## Crystals that contain strontium: volume per atom, formation energy and band gap

This table holds volume per atom, formation energy and band gap for 11 crystals that contain strontium. The values come from PBE calculations run in VASP 6.6.1. Calculated with PBE, band gaps are typically smaller than measured.

| crystal | volume per atom (Å³) | formation energy (eV/atom) | band gap (eV) |
|---|---|---|---|
| KSrN (P4_2/mmc) | 27.383 | 0.33 | 0.00 |
| Rb2Ba3Sr3 (R3m) | 65.085 | 0.13 | 0.00 |
| BaSrPt10 (P6/mmm) | 19.410 | -0.51 | 0.00 |
| SrIn2Pt (Cmcm) | 25.209 | -0.67 | 0.00 |
| SrRu2PbO6 (P4/mmm) | 12.604 | -1.36 | 0.00 |
| Sr2Pt3O8 (R-3m) | 14.738 | -1.36 | 0.54 |
| BaSr2MgSn2O8 (P-3m1) | 15.940 | -2.22 | 2.15 |
| SrCaNbFeO6 (F-43m) | 12.125 | -2.48 | 0.00 |
| Sr2TiSnO6 (P4mm) | 13.206 | -2.67 | 2.71 |
| BaSrZrTiO6 (Pmm2) | 13.957 | -3.20 | 2.41 |
| Sr2ZrHfO6 (P4/mbm) | 14.054 | -3.36 | 3.82 |

Rb2Ba3Sr3 tops the table in volume per atom with 65.085 Å³, while SrCaNbFeO6 comes last with 12.125 Å³. There is a tendency for the volume per atom to be larger in crystals whose formation energy is higher. An exception appears with SrRu2PbO6 (formation energy -1.36 eV/atom, volume per atom 12.604 Å³) and Sr2ZrHfO6 (formation energy -3.36 eV/atom, volume per atom 14.054 Å³): the crystal with the higher formation energy, SrRu2PbO6, has the smaller volume per atom. Averaged over the 7 crystals that contain oxygen, the volume per atom is 13.803 Å³, against 34.272 Å³ for the rest.